The table collects PBE results from the unnamed code for the density of states near the Fermi level, substitution energy and change in volume per atom of 9 point defects in crystals that contain magnesium.

| crystal | crystal structure | defect | DOS within 0.4 eV of the Fermi level (states/eV per atom) | substitution energy (eV) | change in volume (%) |
|---|---|---|---|---|---|
| MgBe8CdCu2 | P-4m2 | Au-doped, cell of 48 atoms | 0.175 | -0.385 | 1.16 |
| MgAlAu2 | P6_3/mmc | Sn-doped, cell of 32 atoms | 0.234 | 0.879 | 1.66 |
| Mg2ZnAg | Heusler | Cu-doped, cell of 32 atoms | 0.284 | 0.336 | -1.06 |
| Mg2AgPd | P4/mmm | Li-doped, cell of 32 atoms | 0.357 | 0.178 | 0.15 |
| Mg6InAg | P4/mmm | Li-doped, cell of 32 atoms | 0.402 | -0.266 | -0.60 |
| Mg6AlSn | P-6m2 | In-doped, cell of 24 atoms | 0.426 | 0.054 | 0.78 |
| Mg5Al3 | Amm2 | Pb-doped, cell of 64 atoms | 0.433 | 0.140 | 1.17 |
| Li2Mg | Cmcm | Sn-doped, cell of 36 atoms | 0.446 | -1.411 | -1.29 |
| MgNi4S8 | R-3m | Cu-doped, cell of 26 atoms | 0.499 | 0.606 | 1.47 |

With 0.499 states/eV per atom, Cu-doped MgNi4S8 tops the table in density of states near the Fermi level, and Au-doped MgBe8CdCu2 comes last with 0.175 states/eV per atom. The density of states near the Fermi level and the substitution energy show no clear relation in this table.

The defect energies describe neutral defects, with atoms exchanged with the pure elements.